### Table of Young's modulus and minimum optical phonon frequency for crystals that contain arsenic

The table covers 12 crystals that contain arsenic. Their Young's modulus and minimum optical phonon frequency were obtained from calculations with PBEsol in the unnamed code.

| crystal | structure | Young's modulus (GPa) | min. optical phonon at Γ (cm⁻¹) |
|---|---|---|---|
| Al4SbAs3 | P-43m | 91.81 | 78.52 |
| Ga5AsP3N | Imm2 | 135.90 | 65.23 |
| SbAs3 | Pm | 74.41 | 63.26 |
| AlInBAs3 | Cm | 112.76 | 61.32 |
| GaIn2As2P | I-4m2 | 83.01 | 56.72 |
| Al4SbAsP2 | R3m | 98.34 | 48.44 |
| AlGa3Sb2As2 | Cm | 88.31 | 47.01 |
| CdSiAs2 | I-42d | 83.85 | 44.87 |
| AlIn4As3P2 | I-4m2 | 80.20 | 44.73 |
| K4CdAsP | R3m | 21.19 | 43.87 |
| SrNiAgAs2 | I-4m2 | 79.70 | 35.34 |
| Cu2AgAsSe4 | I-42m | 54.51 | 27.05 |

The highest Young's modulus belongs to Ga5AsP3N and the lowest Young's modulus to K4CdAsP. A higher Young's modulus mostly goes with a higher minimum optical phonon frequency. Compare AlGa3Sb2As2 and SbAs3: Young's modulus 88.31 GPa and 74.41 GPa, minimum optical phonon frequency 47.01 cm⁻¹ and 63.26 cm⁻¹. Despite the higher Young's modulus, AlGa3Sb2As2 has the lower minimum optical phonon frequency. Averaged over the 3 crystals that contain gallium, the Young's modulus is 102.41 GPa, against 77.42 GPa for the rest.